## Calculated formation energy and mean nearest-neighbour distance for crystals of space group Cmcm

Formation energy and mean nearest-neighbour distance of 10 crystals of space group Cmcm, from PBE calculations in CP2K 2026.2. The mean atomic mass is not calculated but taken from the formula.

| crystal | mean atomic mass (u) | formation energy (eV/atom) | mean nearest-neighbour distance (Å) |
|---|---|---|---|
| LiTaO3 | 47 | -2.6398 | 1.91 |
| CaIrS3 | 66 | -0.9597 | 2.48 |
| YRe2SiC | 100 | -0.4744 | 2.20 |
| CdSO4 | 35 | -1.2655 | 1.64 |
| Cr2WB3 | 53 | -0.4602 | 2.00 |
| LiBi2 | 142 | -0.1788 | 3.28 |
| CoSnH3 | 36 | 0.2611 | 1.48 |
| ZnGe2O5 | 36 | -1.4163 | 1.89 |
| HfTiCu2Ge2 | 83 | -0.4619 | 2.60 |
| AlSb | 74 | 0.0625 | 2.81 |

Mean atomic mass and mean nearest-neighbour distance tend to rise together in this table. For YRe2SiC the mean atomic mass is higher than for AlSb (100 u, 74 u), but the mean nearest-neighbour distance is smaller (2.20 Å, 2.81 Å). Mean nearest-neighbour distance is largest for LiBi2 (3.28 Å) and smallest for CoSnH3 (1.48 Å).